Computed minimum direct gaps, crystals that contain germanium

Calculated values of minimum direct gaps follow for 13 crystals that contain germanium. Method: RPBE. Program: VASP 6.6.1. Crystal structures were relaxed with PBE before these calculations. Mean atomic mass is taken from the formula rather than calculated.

| crystal | mean atomic mass (u) | minimum direct gap (eV) |
|---|---|---|
| MoGeH2O6 (R-3) | 26.7 | 1.8 |
| Cd4SiGeSn2O12 (R-3) | 49.0 | 1.0 |
| Si3Ge (P2_1/m) | 39.2 | 0.4 |
| Ge3SnTe2SeS (Pm) | 87.9 | 0.8 |
| Si2Ge3Sn (Imm2) | 65.5 | 0.3 |
| Zn4SiGeO8 (I-4) | 35.0 | 2.5 |
| SiGeO4 (Cmmm) | 27.5 | 2.8 |
| HfGeO4 (P-4m2) | 52.5 | 1.0 |
| SiGe (zinc blende) | 50.4 | 1.4 |
| Si5Ge (I-4m2) | 35.5 | 0.7 |
| Si2GeN4 (P2_1/m) | 26.4 | 3.6 |
| Zn4SiGeSn2O12 (R3) | 39.6 | 1.5 |
| Si3GeO8 (C2) | 23.7 | 4.6 |

A higher mean atomic mass tends to go with a smaller minimum direct gap, though not in every case. One exception: SiGe has a higher mean atomic mass than Si5Ge, 50.4 u against 35.5 u, but a larger minimum direct gap, 1.4 eV against 0.7 eV. Among the crystals, the 4 that contain tin average 0.9 eV in minimum direct gap. The others average 2.1 eV.